For 14 films with (010) faces, the following table gives the mean nearest-neighbour distance and surface energy as calculated with PET-MAD-S 1.6 in UPET.

```
crystal          crystal structure    film  mean nearest-neighbour distance (Å)  surface energy (J/m²)
CaMgF4(010)                   Cmmm  10.7 Å                               2.0439                   0.61
ZrHfTiN3(010)                 Imm2   4.4 Å                               2.1620                   1.50
CaF2(010)                   Pmc2_1   8.3 Å                               2.2248                   0.81
CuSbS2(010)                   Pnma   7.7 Å                               2.2872                   0.29
PbF2(010)                     Pnma   7.7 Å                               2.3353                   0.34
Al4AsP3(010)                    Cm   7.9 Å                               2.3444                   0.94
Ti3SeS2(010)                    Cm   6.5 Å                               2.4379                   1.52
SrHfRu4Si4(010)               C2/m   8.3 Å                               2.4451                   2.13
Cu3Pt(010)                    C2/m   8.1 Å                               2.5091                   1.97
W3Si5Ge(010)                  Imm2   9.8 Å                               2.5644                   2.97
Mg2Cu(010)                    Fddd   6.7 Å                               2.6032                   1.13
Nb2W3(010)                    Fmmm   4.5 Å                               2.6222                   2.94
Al3Cu(010)                    C2/m   4.2 Å                               2.6332                   1.27
VW3(010)                      Cmmm   6.7 Å                               2.6433                   3.45
```

The surface energy and the mean nearest-neighbour distance largely go together: a higher surface energy usually comes with a larger mean nearest-neighbour distance. Compared with Al3Cu(010), SrHfRu4Si4(010) has a higher surface energy, 2.13 J/m² against 1.27 J/m², but a mean nearest-neighbour distance that is smaller, 2.4451 Å against 2.6332 Å. The 3 crystals that contain tungsten have a mean surface energy of 3.12 J/m², the others a mean of 1.14 J/m².